# Crystals of four elements: computed mean nearest-neighbour distance, density, band gap and formation energy

Below you will find mean nearest-neighbour distance, density, band gap and formation energy of 15 crystals of four elements. The numbers come from r2SCAN calculations run in VASP.

| crystal | structure | mean nearest-neighbour distance (Å) | density (g/cm³) | band gap (eV) | formation energy (eV/atom) |
|---|---|---|---|---|---|
| AlAu2BSe4 | I-4 | 2.2558 | 7.22 | 0.7 | -0.2652 |
| Ti3SnPb2O9 | P4/mmm | 2.1265 | 7.47 | 1.6 | -2.5065 |
| V2AlBiO8 | P-1 | 1.7982 | 5.66 | 2.2 | -2.4364 |
| Sn4TeSeS6 | C2 | 2.4528 | 3.90 | 1.9 | -0.3773 |
| ScCu2IN2 | P-6m2 | 2.1756 | 6.23 | 0.0 | -0.2557 |
| ZrHfSiC | R3m | 2.4181 | 8.13 | 0.0 | -0.8116 |
| KSn4P3O12 | R3c | 1.7160 | 3.90 | 4.1 | -2.1308 |
| Cd2Sn2TeSe3 | P4/mmm | 2.9630 | 6.51 | 0.0 | -0.4514 |
| Ta2W2Si7Ge | Imm2 | 2.6443 | 9.77 | 0.0 | -0.2843 |
| Ba2LuTaO6 | P4/mmm | 2.2035 | 8.11 | 0.6 | -3.4042 |
| GeBiSbTe4 | C2/m | 2.9960 | 7.05 | 0.0 | 0.0361 |
| Rb3TaNb2O9 | Cm | 2.0959 | 6.19 | 2.6 | -2.7061 |
| KSiAsO | R3m | 2.0327 | 2.04 | 0.8 | -0.6813 |
| K2InAuCl6 | Fm-3m | 2.7704 | 3.58 | 0.0 | -1.4236 |
| TiCo6Si3Ge3 | P-6m2 | 2.3582 | 7.49 | 0.0 | -0.3373 |

In most cases a larger band gap goes along with a smaller mean nearest-neighbour distance. Sn4TeSeS6 and ScCu2IN2 are a case where it does not hold. Sn4TeSeS6 has 1.9 eV for band gap and ScCu2IN2 has 0.0 eV, yet the mean nearest-neighbour distance of Sn4TeSeS6 is larger, at 2.4528 Å against 2.1756 Å. Averaged over the 6 crystals that contain oxygen, the band gap is 2.0 eV. The others average 0.3 eV.

One caveat: not all of these crystals are known to be makeable, and calculations of this kind do not settle that. Some are paper-only.